# Crystals of three elements: formation energy and density of states near the Fermi level

Using GPAW with PBE, the formation energy and density of states near the Fermi level of 16 crystals of three elements were calculated, and they are listed in the following table. The mean atomic mass in the table is not a calculated result but follows directly from the formula.

\begin{tabular}{lrrrr}
\hline
crystal & structure & formation energy (eV/atom) & mean atomic mass (u) & DOS within 0.2 eV of the Fermi level (states/eV per atom) \\
\hline
HfRuSi2 & Pmma & -0.505 & 84 & 0.550 \\
ZnCuTe2 & Pmc2\_1 & -0.215 & 96 & 0.579 \\
Ta3SiGe4 & P-43m & 0.878 & 108 & 0.697 \\
CuSnO2 & I4mm & -0.856 & 54 & 0.594 \\
CoAuGe2 & Pmn2\_1 & 0.014 & 100 & 0.429 \\
Ag2AuSn & Heusler & 0.004 & 133 & 0.295 \\
FeMoP2 & P-3m1 & -0.533 & 53 & 0.657 \\
TiAlIr & P3m1 & -0.416 & 89 & 1.040 \\
Al5NiCu4 & C2/m & -0.299 & 45 & 0.247 \\
Al3Rh2Ir & Cmmm & -1.005 & 80 & 0.310 \\
TiMo3N4 & P-3m1 & -0.686 & 49 & 0.437 \\
NiCu3Ir2 & P-3m1 & 0.054 & 106 & 0.996 \\
Au6GeSn & Pmm2 & -0.018 & 172 & 0.285 \\
Ga2Ni3Sn2 & C2/m & -0.273 & 79 & 0.336 \\
ZrSi3Ge4 & Pm & 0.029 & 58 & 0.301 \\
Cu3NF3 & Pm-3m & -0.604 & 37 & 0.669 \\
\hline
\end{tabular}

As a tendency, the mean atomic mass increases with the formation energy, so crystals with a higher formation energy mostly show a higher mean atomic mass. Al5NiCu4 and Al3Rh2Ir break the pattern. The formation energy is -0.299 eV/atom for Al5NiCu4 and -1.005 eV/atom for Al3Rh2Ir, yet the mean atomic mass of Al5NiCu4, 45 u, is lower than the 80 u of Al3Rh2Ir. The tendency also fails for ZrSi3Ge4 and ZnCuTe2. Although ZrSi3Ge4 has the higher formation energy, 0.029 eV/atom against -0.215 eV/atom for ZnCuTe2, its mean atomic mass of 58 u is lower than that of ZnCuTe2, which is 96 u. For the 4 crystals that contain germanium, the mean formation energy comes to 0.226 eV/atom. The remaining crystals have a mean of -0.445 eV/atom. The formation energy ranges from -1.005 eV/atom for Al3Rh2Ir to 0.878 eV/atom for Ta3SiGe4.